### Computed elastic constant C11, elastic constant C13 and Debye temperature for crystals of two elements

For 20 crystals of two elements, the elastic constant C11, elastic constant C13 and Debye temperature were calculated with WC, using SIESTA. The results are given in the following table.

| crystal | structure | C11 (GPa) | C13 (GPa) | elastic Debye temperature (K) |
|---|---|---|---|---|
| NiO | R-3m | 344 | 174.89 | 529.01 |
| NbP | I4_1md | 343 | 134.21 | 548.64 |
| HfO2 | P4_2/mnm | 287 | 160.32 | 483.77 |
| NiO | P4_2/mmc | 280 | 183.06 | 414.79 |
| SnO2 | P4_2/mnm | 209 | 136.94 | 492.99 |
| SnO2 | rutile | 204 | 134.98 | 484.63 |
| ZrAs | P6_3/mmc | 190 | 101.79 | 393.80 |
| LiPd | WC type | 187 | 37.22 | 323.10 |
| Al2S3 | R-3c | 182 | 58.15 | 568.93 |
| Zn3Au | P-6m2 | 170 | 86.13 | 274.17 |
| SrO | NiAs type | 166 | 34.08 | 408.78 |
| LaCu2 | P6/mmm | 131 | 60.54 | 232.29 |
| In2S3 | R-3c | 125 | 52.36 | 264.21 |
| Li2Pt | P6/mmm | 108 | 42.51 | 277.21 |
| AuSn | NiAs type | 98 | 65.76 | 145.46 |
| SrS2 | I4/mcm | 88 | 28.40 | 341.09 |
| MgTe | NiAs type | 80 | 28.43 | 249.83 |
| SrSe2 | I4/mcm | 76 | 24.89 | 250.96 |
| Li2Ag | P6/mmm | 59 | 20.85 | 271.61 |
| GeO2 | P3_121 | 55 | 27.25 | 300.25 |

Crystals with a higher elastic constant C11 generally also had a higher Debye temperature. A comparison of LaCu2 and GeO2 gave a contrary result: LaCu2 had a higher elastic constant C11 (131 GPa, against 55 GPa for GeO2), but its Debye temperature was lower (232.29 K, against 300.25 K). The Debye temperature was highest for Al2S3, at 568.93 K, and lowest for AuSn, at 145.46 K.